**Computed band gap and density of crystals of space group I-42d**

Using VASP with PBE, we calculated the band gap and density of 12 crystals of space group I-42d, and the results are collected in the table.

| crystal | band gap (eV) | density (g/cm³) |
|---|---|---|
| HfSi2N4 | 2.955 | 6.52 |
| InBN2 | 1.759 | 6.50 |
| GaAgO2 | 0.000 | 6.16 |
| CuPbP2 | 0.000 | 6.03 |
| InAlN2 | 1.295 | 5.40 |
| CuSnP2 | 0.000 | 4.68 |
| CuGeP2 | 0.000 | 4.30 |
| LaY3Al8 | 0.000 | 4.11 |
| LiCuH2 | 1.879 | 3.50 |
| KMnO2 | 0.000 | 3.47 |
| ZnSiP2 | 1.361 | 3.34 |
| Mg2SiO4 | 4.243 | 2.88 |

At 6.52 g/cm³, the density of HfSi2N4 is the highest listed. Mg2SiO4 sits at the other end with 2.88 g/cm³. Sorted by density, the crystals fall in no recognizable order of band gap.

Splitting the table, the 3 crystals that contain nitrogen average 6.14 g/cm³ in density, while the others average 4.27 g/cm³. LiCuH2 and KMnO2 have nearly the same density (3.50 g/cm³ and 3.47 g/cm³) but clearly different band gap: 1.879 eV against 0.000 eV.

With PBE, calculated band gaps usually come out smaller than measured values.